For 16 films with (10-10) faces, the ionisation energy and band gap were calculated with LDA using GPAW, and the results are collected in the table below. Before these calculations, all structures had been relaxed with PBE.

| crystal | crystal structure | film | ionisation energy (eV) | band gap (eV) |
|---|---|---|---|---|
| NaS(10-10) | P-62m | 17.7 Å | 3.952 | 0.205 |
| Zn3TeS2(10-10) | – | 10 Å, Te at the surface | 4.674 | 0.686 |
| GaSb(10-10) | wurtzite | 15.2 Å | 4.693 | 0.307 |
| Si(10-10) | R-3 | 8.9 Å, H-capped | 4.802 | 0.739 |
| SiC(10-10) | wurtzite | 16.1 Å, H-capped | 4.956 | 2.544 |
| GaP(10-10) | wurtzite | 10.1 Å | 5.430 | 1.427 |
| CdTe(10-10) | wurtzite | 4.0 Å | 5.636 | 1.582 |
| AlP(10-10) | wurtzite | 13.5 Å | 5.740 | 1.683 |
| CdSe(10-10) | wurtzite | 15.2 Å | 5.965 | 0.870 |
| MgZnO2(10-10) | R-3m | 3.5 Å | 5.975 | 1.383 |
| GaN(10-10) | wurtzite | 8.4 Å | 6.020 | 1.539 |
| BN(10-10) | wurtzite | 6.6 Å | 6.040 | 4.332 |
| MgTe(10-10) | wurtzite | 12.0 Å | 6.099 | 2.226 |
| MgZnSe2(10-10) | P6_3mc | 7.2 Å | 6.223 | 1.528 |
| ZnS(10-10) | – | 10 Å, S at the surface | 6.234 | 2.042 |
| AlInS3(10-10) | R-3 | 3.7 Å | 6.532 | 1.757 |

The largest band gap in the table belongs to BN(10-10), at 4.332 eV, and the smallest to NaS(10-10), at 0.205 eV. The band gap and the ionisation energy broadly move together: crystals with a larger band gap mostly show a higher ionisation energy. Compare SiC(10-10) with MgZnSe2(10-10): the former has the larger band gap, at 2.544 eV against 1.528 eV, but its ionisation energy of 4.956 eV is lower than the 6.223 eV of MgZnSe2(10-10).